The following table holds surface energy, ionisation energy, minimum direct gap and electron affinity of 12 films that contain arsenic, as computed with PBEsol in Quantum ESPRESSO.

```
crystal             crystal structure    film  surface energy (J/m²)  ionisation energy (eV)  minimum direct gap (eV)  electron affinity (eV)
AlGa4AsP4(11-20)                  R3m   5.8 Å                   0.91                     5.4                    0.448                   5.081
In3AsN2(100)                     Imm2   7.5 Å                   0.80                     5.0                    0.768                   4.431
Ga3AsP2(010)                       Cm  17.5 Å                   0.77                     5.1                    1.247                   4.228
Al3Ga3Sb2As3P(010)                 Cm  18.4 Å                   0.66                     4.9                    0.949                   4.277
GaIn2AsP2(100)                   Imm2   8.2 Å                   0.65                     5.1                    1.173                   3.984
Al2In3As4N(010)                   R3m   6.0 Å                   0.63                     5.0                    0.444                   4.613
CaLiGaAs2(11-20)                 P3m1   4.2 Å                   0.60                     4.4                    1.391                   3.008
Ga2In3As2P3(010)                 Imm2   4.1 Å                   0.55                     4.9                    1.044                   3.893
Ga3InSbAs3(010)                    Cm   8.3 Å                   0.54                     4.9                    1.040                   3.985
GaIn4As2P3(11-20)                 R3m   4.2 Å                   0.50                     5.3                    1.840                   3.676
Al2In3Sb4As(11-20)                R3m   6.7 Å                   0.49                     4.8                    0.350                   4.667
GaInAsN(11-20)                   P3m1   5.4 Å                   0.19                     4.8                    0.756                   4.580
```

The minimum direct gap and the electron affinity tend to move in opposite directions: a larger minimum direct gap usually comes with a smaller electron affinity. Ga3AsP2(010) and Ga2In3As2P3(010) do not fit the tendency. With the larger minimum direct gap (1.247 eV against 1.044 eV), Ga3AsP2(010) still has the larger electron affinity (4.228 eV against 3.893 eV). Among these crystals, AlGa4AsP4(11-20) shows the largest electron affinity (5.081 eV), while CaLiGaAs2(11-20) shows the smallest (3.008 eV). Mean electron affinity: 4.660 eV for the 4 crystals that contain aluminium, 3.973 eV for all others.